Here we have 11 crystals that contain lithium. For each one the table gives the band gap, density, volume per atom and formation energy. These are calculated values, from r2SCAN+rVV10 runs in VASP 6.6.1.

| crystal | structure | band gap (eV) | density (g/cm³) | volume per atom (Å³) | formation energy (eV/atom) |
|---|---|---|---|---|---|
| LiAlI4 | P-4m2 | 0.395 | 4.42 | 33.94 | -0.9418 |
| LiYTe2 | R-3m | 1.261 | 5.11 | 28.51 | -1.5420 |
| LiAlTe2 | P3m1 | 0.972 | 4.58 | 26.23 | -0.6984 |
| LiYSe2 | R-3m | 1.900 | 4.61 | 22.85 | -1.9766 |
| Li2MnSnS4 | Pc | 1.796 | 3.01 | 21.77 | -1.1305 |
| LiYS2 | R-3m | 2.285 | 3.30 | 20.11 | -2.1935 |
| LiAgCl2 | R-3m | 3.060 | 4.12 | 18.73 | -1.3636 |
| LiAg2Sn | Heusler | 0.000 | 7.96 | 17.81 | -0.2070 |
| LiPt2Sn | Heusler | 0.000 | 13.85 | 15.47 | -0.6318 |
| Li2VSbO6 | R-3 | 1.999 | 4.86 | 9.66 | -2.1840 |
| LiHF2 | R-3m | 9.120 | 2.36 | 8.09 | -2.5054 |

The band gap and the formation energy tend to move in opposite directions in this table. A crystal with a larger band gap will most often have a lower formation energy. A few may break the pattern. Not every pair follows the trend. For LiAgCl2 the band gap is 3.060 eV and the formation energy is -1.3636 eV/atom. For LiYSe2 they are 1.900 eV and -1.9766 eV/atom. So LiAgCl2 has the larger band gap, but its formation energy is higher. Here is a simple series: LiYS2 2.285 eV, LiYSe2 1.900 eV, LiYTe2 1.261 eV. Going down the group, the band gap decreases every time.